This data set lists the density of states near the Fermi level and work function of 8 films that contain zirconium. All values were calculated with RPBE in VASP. All structures were relaxed with PBEsol in an earlier step, and were not relaxed again for these calculations.

| crystal | crystal structure | film | DOS within 0.2 eV of the Fermi level (states/eV per atom) | work function (eV) |
|---|---|---|---|---|
| ZrCu2P2(0001) | P-3m1 | 12.2 Å | 0.2 | 4.39 |
| ZrTiN2(010) | Pmmn | 8.8 Å | 0.4 | 2.20 |
| Zr3CN2(10-10) | P-3m1 | 5.6 Å | 0.5 | 3.39 |
| ZrNiGe2(100) | Pmn2_1 | 5.9 Å | 0.6 | 4.00 |
| ZrCuSiAs(100) | P4/nmm | 5.5 Å | 0.6 | 4.45 |
| ZrTiS2(110) | P4mm | 9.8 Å | 0.7 | 3.07 |
| Zr2Si(101) | I4/mcm | 6.2 Å | 1.0 | 3.12 |
| Zr3Hf(11-20) | P-6m2 | 4.8 Å | 1.6 | 3.13 |

No consistent link between density of states near the Fermi level and work function is apparent in these data.